We calculated maximum shift of a host atom, outward shift of the neighbours and gap between filled and empty levels for 16 point defects in crystals that contain chlorine. The method was PBEsol, and the program was the unnamed code.

| crystal | crystal structure | defect | max. shift of a host atom (Å) | mean outward shift of neighbours (Å) | gap between filled and empty levels (eV) |
|---|---|---|---|---|---|
| Li5BrCl4 | I4/mmm | Br-on-Cl antisite (site 2 of 2), cell of 50 atoms | 0.094 | 0.080 | 5.723 |
| LaCl3 | P6_3/m | Cl vacancy, cell of 23 atoms | 0.147 | 0.070 | 0.287 |
| KCl | Immm | K vacancy, −1% biaxial strain in the (110) plane, cell of 31 atoms | 0.125 | 0.115 | 0.000 |
| Cs5RbCl6 | P-3m1 | Cl vacancy (site 1 of 3), cell of 35 atoms | 0.049 | 0.048 | 0.065 |
| Cs2PtCl6 | Fm-3m | Pt vacancy, cell of 35 atoms | 1.157 | -0.065 | 0.699 |
| KClO3 | P2_1/m | Cl vacancy, cell of 39 atoms | 1.338 | -0.526 | 1.133 |
| CaCl2O4 | – | Ca vacancy, sheet, cell of 27 atoms | 0.475 | 0.436 | 0.000 |
| K3I2Cl | C2/m | Cl vacancy, +2.4% biaxial strain in the (11-20) plane, cell of 23 atoms | 0.126 | 0.086 | 0.114 |
| Cs2InAgBr3Cl3 | Fmm2 | Cl vacancy (4-fold site), cell of 29 atoms | 0.215 | 0.195 | 0.000 |
| NaScNCl | R3m | N vacancy, cell of 51 atoms | 0.133 | 0.132 | 0.199 |
| Na2MnCl4 | Pbam | Cl vacancy (4-fold site), cell of 27 atoms | 0.668 | 0.566 | 0.000 |
| PbCl2 | Pnma | Pb vacancy, cell of 23 atoms | 1.321 | -0.112 | 2.236 |
| InCl | Cmcm | Cl vacancy, cell of 23 atoms | 0.504 | -0.244 | 0.000 |
| CdHClO | P6_3mc | Cd vacancy, cell of 31 atoms | 0.429 | 0.299 | 0.000 |
| Cs2AlAgCl6 | Fm-3m | Ag-on-Al antisite, cell of 40 atoms | 0.226 | 0.226 | 0.000 |
| K2PtCl4 | P4/mmm | Cl vacancy, cell of 27 atoms | 0.155 | 0.025 | 0.755 |

The outward shift of the neighbours and the gap between filled and empty levels tend to move in opposite directions. One exception involves the Br-on-Cl antisite in Li5BrCl4 and the Cl vacancy in InCl. Of the two, the Br-on-Cl antisite in Li5BrCl4 has the larger outward shift of the neighbours, 0.080 Å to -0.244 Å. Its gap between filled and empty levels, at 5.723 eV, is larger than the 0.000 eV of the Cl vacancy in InCl.